### Exercise: comparing elastic constant C13, formation energy and elastic constant C12 across crystals that contain carbon

The values in the table are not measured but calculated: elastic constant C13, formation energy and elastic constant C12 for 8 crystals that contain carbon, obtained with revPBE in SIESTA 5.4.2.

```
crystal  structure  C13 (GPa)  formation energy (eV/atom)  C12 (GPa)
Ge3C         P-4m2      49.01                        0.58      45.10
SiC       wurtzite      46.01                       -0.22      98.84
SiC         P6_3mc      47.95                       -0.23     101.16
TiWC2       P4/mmm     114.18                       -0.49     218.75
TiNbC2      P4/mmm     108.93                       -0.80     169.26
ZrTiC2      P4/mmm     104.04                       -0.85     125.48
TiTaC2      P4/mmm     115.02                       -0.86     178.82
SnCO4          I-4      36.82                       -1.01      15.58
```

Of the crystals in the table, TiWC2 has the highest elastic constant C12, 218.75 GPa, and SnCO4 the lowest, 15.58 GPa. As a rule, the elastic constant C12 and the elastic constant C13 rise together here, although the rule need not hold for every pair. Not every pair follows this. Although SiC (wurtzite) has a higher elastic constant C12 than Ge3C (98.84 GPa against 45.10 GPa), its elastic constant C13 is lower (46.01 GPa against 49.01 GPa).